## Calculated band gaps of crystals of space group P6_3mc

The table lists the band gaps of 6 crystals of space group P6_3mc, calculated with LDA in FLEUR MaX-R8.1. Before these calculations, we relax all crystal structures with r2SCAN+D3(BJ). The calculations do not produce the mean atomic mass. It comes directly from the chemical formula.

```
crystal,band gap (eV),mean atomic mass (u)
BiTeI,1.115,154.5
BiTeCl,1.099,124.0
BiTeBr,1.024,138.8
BiTeF,0.962,118.5
SnSeS,0.593,76.6
PbS2,0.000,90.4
```

Crystals with a higher mean atomic mass mostly have a larger band gap as well. Counter to this tendency, the band gap of BiTeBr (1.024 eV) is smaller than that of BiTeCl (1.099 eV), even though the mean atomic mass of BiTeBr is higher (138.8 u vs 124.0 u). Of all entries, BiTeI reaches the largest band gap (1.115 eV), while PbS2 shows the smallest (0.000 eV). In the series BiTeF 0.962 eV, BiTeCl 1.099 eV, BiTeBr 1.024 eV, BiTeI 1.115 eV, one element moves down its group, and the band gap rises at some steps and falls at others.